## Films that contain aluminium and their calculated density of states near the Fermi level and work function

For 9 films that contain aluminium, we calculated the density of states near the Fermi level and work function with PBEsol, using VASP. The results are collected in the table below.

| crystal | crystal structure | film | DOS within 0.2 eV of the Fermi level (states/eV per atom) | work function (eV) |
|---|---|---|---|---|
| TiAl2Co(11-20) | R3m | 8.5 Å | 0.809 | 3.58 |
| AlCuAg(100) | C2/m | 19.7 Å | 0.308 | 4.63 |
| Al2Ni3Cu4(010) | – | 11 Å, Al at the surface | 0.538 | 4.68 |
| SrAl2(11-20) | P6/mmm | 6.9 Å | 0.868 | 3.56 |
| Al2CoNi(100) | Pmma | 8.1 Å | 0.468 | 4.89 |
| AlInCoNi(110) | – | 8 Å, In at the surface | 0.599 | 4.28 |
| Al2GaAs3(001) | Immm | 5.6 Å | 0.636 | 4.69 |
| AlPt(110) | – | 13 Å, Al at the surface | 0.355 | 4.84 |
| HfAl(110) | – | 12 Å, Hf at the surface | 0.925 | 3.30 |

The values of the density of states near the Fermi level span a range between AlCuAg(100), at 0.308 states/eV per atom, and HfAl(110), at 0.925 states/eV per atom. The density of states near the Fermi level and the work function broadly move in opposite directions: a higher density of states near the Fermi level usually goes with a smaller work function. Compared with AlCuAg(100), Al2CoNi(100) has a higher density of states near the Fermi level (0.468 states/eV per atom versus 0.308 states/eV per atom) but a work function that is larger (4.89 eV versus 4.63 eV), contrary to the general tendency.